## Calculated density and volume per atom for crystals of space group I-42m

Calculated quantities: density and volume per atom. Set: 12 crystals of space group I-42m. Method: MACE-MPA-0. Program: MACE 0.3.16. The mean atomic mass follows from the chemical formula and is therefore not an output of the calculations.

| crystal | density (g/cm³) | volume per atom (Å³) | mean atomic mass (u) |
|---|---|---|---|
| ZnCdSn2Sb4 | 5.5 | 34.00 | 112.78 |
| Tl2CdGeTe4 | 6.8 | 33.94 | 138.03 |
| In8As7P | 5.2 | 29.27 | 92.12 |
| ZnCu2GeTe4 | 5.7 | 28.37 | 96.94 |
| Al4Sb3P | 3.9 | 27.11 | 63.02 |
| MgAg2GeSe4 | 4.9 | 26.83 | 78.57 |
| MgAg2SiS4 | 3.7 | 22.33 | 49.55 |
| Cu2HgSnS4 | 5.4 | 21.96 | 71.83 |
| CuAg2AsS4 | 4.6 | 21.62 | 60.31 |
| Zn2GaAgS4 | 4.3 | 21.21 | 54.57 |
| KYNb2O6 | 5.3 | 12.93 | 40.98 |
| SrTiAl2O6 | 4.6 | 10.25 | 28.54 |

Crystals with a higher density mostly have a higher mean atomic mass as well. The tendency does not hold for KYNb2O6 compared with Al4Sb3P. Although the density of KYNb2O6 is higher (5.3 g/cm³ against 3.9 g/cm³), its mean atomic mass, 40.98 u, is lower than the 63.02 u of Al4Sb3P. Al4Sb3P has the heavier atoms, yet the lower density. This follows from its volume per atom of 27.11 Å³, compared with 12.93 Å³ for KYNb2O6: the gain in volume exceeds the gain in mass. Density ranges from 3.7 g/cm³ for MgAg2SiS4 to 6.8 g/cm³ for Tl2CdGeTe4.